Table of density and volume per atom for crystals of space group Cm

Here we list density and volume per atom for 9 crystals of space group Cm. The calculations used PBEsol and were run in GPAW 26.7.0. Note on mean atomic mass: it is derived from the formula alone.

| crystal | density (g/cm³) | volume per atom (Å³) | mean atomic mass (u) |
|---|---|---|---|
| Zr4SiGe7 | 7.111 | 17.5 | 75.1 |
| Na3LiS6 | 2.222 | 20.1 | 26.8 |
| In2Ag2Si | 8.086 | 19.4 | 94.7 |
| Hg4SeS3 | 7.679 | 26.4 | 122.2 |
| Si5GeSnC5 | 4.287 | 12.6 | 32.7 |
| ZnNiO2 | 5.738 | 11.3 | 39.0 |
| In6SbAs5 | 5.648 | 29.0 | 98.8 |
| Si2GeC | 3.881 | 15.1 | 35.2 |
| Ge5Sn | 5.395 | 24.7 | 80.3 |

- In most cases, the volume per atom is larger where the mean atomic mass is higher. This is a tendency, not a rule.
- One exception is ZnNiO2. It has a higher mean atomic mass than Na3LiS6 (39.0 u against 26.8 u), but its volume per atom is smaller (11.3 Å³ against 20.1 Å³).
- Of the crystals listed, 4 contain silicon. On average their volume per atom is 16.1 Å³. The other crystals average 22.3 Å³.
- The largest volume per atom belongs to In6SbAs5 (29.0 Å³). The smallest volume per atom belongs to ZnNiO2 (11.3 Å³).